# A survey of minimum optical phonon frequency and elastic constant C44 in crystals of space group P4mm

All entries in the table below, the minimum optical phonon frequency and elastic constant C44 of 8 crystals of space group P4mm, are results of calculations with r2SCAN performed in the unnamed plane-wave code.

```
crystal,min. optical phonon at Γ (cm⁻¹),C44 (GPa)
NbWSi3Ge,145.37,199
TaAlNiIr,126.77,142
Al3NiPtIr,74.98,120
Cu2PtRh,108.87,115
TiWGe2,119.08,74
HfTiPb2O6,41.76,34
La2AsClF2,71.29,31
Sr2SnBiP2,27.94,16
```

The minimum optical phonon frequency and the elastic constant C44 broadly go together: where the minimum optical phonon frequency is higher, the elastic constant C44 is usually higher as well. The tendency breaks down for TiWGe2 and Al3NiPtIr: TiWGe2 has the higher minimum optical phonon frequency of the two (119.08 cm⁻¹ against 74.98 cm⁻¹), yet its elastic constant C44 (74 GPa) is lower than that of Al3NiPtIr (120 GPa). The minimum optical phonon frequency is highest for NbWSi3Ge (145.37 cm⁻¹) and lowest for Sr2SnBiP2 (27.94 cm⁻¹). Calculations of this kind do not tell us whether all of these crystals can be made, and some of them exist only on paper.